Exercise: comparing maximum zone-centre phonon frequency without LO shift and density across crystals of space group P-6m2

The table below lists the maximum zone-centre phonon frequency without LO shift and density of 6 crystals of space group P-6m2, all calculated with PET-OMat-S in UPET.

\begin{tabular}{lrr}
\hline
crystal & max. phonon at Γ, no LO shift (cm⁻¹) & density (g/cm³) \\
\hline
Ti6CrAlC4 & 672.7 & 4.616 \\
HfAg2PbO4 & 639.6 & 8.066 \\
LiLaAg & 323.9 & 5.655 \\
Cr3Fe3Pb2 & 245.2 & 10.320 \\
Cu3Au3Sn2 & 185.9 & 12.099 \\
Au3Sb & 130.6 & 14.585 \\
\hline
\end{tabular}

On the whole, the density decreases as the maximum zone-centre phonon frequency without LO shift increases. A case that runs against it is HfAg2PbO4, whose maximum zone-centre phonon frequency without LO shift of 639.6 cm⁻¹ exceeds the 323.9 cm⁻¹ of LiLaAg, while its density of 8.066 g/cm³ is higher than the value for LiLaAg, 5.655 g/cm³. In this set, no crystal has a maximum zone-centre phonon frequency without LO shift above that of Ti6CrAlC4 (672.7 cm⁻¹), and none has one below that of Au3Sb (130.6 cm⁻¹).